## Table of lattice parameter a, Poisson's ratio and bulk modulus for crystals with the zinc-blende structure

The data cover 9 crystals with the zinc-blende structure. For each one the table gives the lattice parameter a, Poisson's ratio and bulk modulus. We calculated them with PET-OMAD-S, using UPET 0.3.1.

| crystal | a (Å) | Poisson's ratio | bulk modulus (GPa) |
|---|---|---|---|
| TaC | 4.79 | 0.36 | 235.7 |
| ZnSe | 5.64 | 0.31 | 62.3 |
| GaAs | 5.66 | 0.25 | 63.7 |
| CdS | 5.83 | 0.37 | 60.0 |
| CdSe | 6.08 | 0.37 | 51.1 |
| AgBr | 6.14 | 0.44 | 35.3 |
| GePb | 6.32 | 0.38 | 39.0 |
| LiI | 6.33 | 0.43 | 14.6 |
| CdTe | 6.50 | 0.35 | 40.8 |

As a rule of thumb, a higher Poisson's ratio comes with a lower bulk modulus in this table. Some crystals do not follow it. TaC is an exception. Its Poisson's ratio is higher than that of ZnSe (0.36 against 0.31). Yet its bulk modulus is higher: 235.7 GPa against 62.3 GPa. Likewise, CdS has a higher Poisson's ratio than CdTe, 0.37 against 0.35, but a higher bulk modulus, 60.0 GPa against 40.8 GPa. The Poisson's ratio is highest for AgBr and lowest for GaAs. The values are 0.44 and 0.25.